# Comparison of crystals of three elements by maximum atomic spin moment and Fermi velocity

The maximum atomic spin moment and Fermi velocity of 9 crystals of three elements follow, all computed in the unnamed code with PBEsol.

```
crystal     structure  max. spin moment of an atom (μB)  mean Fermi velocity (×10⁵ m/s)
NbMnB2           Amm2                              1.63                           2.982
Co2SiGe        P4/mmm                              0.59                           2.770
Co2CuPt            Cm                              1.78                           2.594
CoCuAg2       Heusler                              1.61                           1.750
KErH2           P-3m1                              2.46                           0.949
Li2TmIn       Heusler                              1.36                           0.913
ErTlSe2          R-3m                              2.69                           0.911
LiDySe2          R-3m                              4.80                           0.545
DyPtBi   half-Heusler                              4.77                           0.506
```

The maximum atomic spin moment is largest for LiDySe2, at 4.80 μB, and smallest for Co2SiGe, at 0.59 μB. As a rule, where the Fermi velocity is higher, the maximum atomic spin moment is smaller. Exceptions exist, among them Co2CuPt and Li2TmIn. The Fermi velocity of Co2CuPt is higher (2.594 ×10⁵ m/s versus 0.913 ×10⁵ m/s), while its maximum atomic spin moment is larger (1.78 μB versus 1.36 μB).